### Calculated Poisson's ratio and transverse speed of sound of crystals that contain titanium

Calculations with GFN1-xTB in tblite provided the Poisson's ratio and transverse speed of sound for the 9 crystals that contain titanium in the following table.

| crystal | structure | Poisson's ratio | transverse speed of sound (km/s) |
|---|---|---|---|
| Ti3CN2 | C2/c | 0.29 | 4.7 |
| Ti5C2N3 | C2/m | 0.29 | 4.8 |
| TiS2 | Fd-3m | 0.25 | 2.4 |
| HfTi3C4 | C2/m | 0.26 | 4.2 |
| TiRu3O8 | C2/m | 0.33 | 3.0 |
| Ti4GeC3 | P-43m | 0.40 | 2.3 |
| HfTi3C2N2 | Pmmm | 0.26 | 4.0 |
| TiS2 | Pa-3 | 0.22 | 4.1 |
| TiC | rock salt | 0.28 | 5.3 |

The Poisson's ratio ranges from 0.22 for TiS2 (Pa-3) to 0.40 for Ti4GeC3. Between Poisson's ratio and transverse speed of sound, the table shows no evident trend.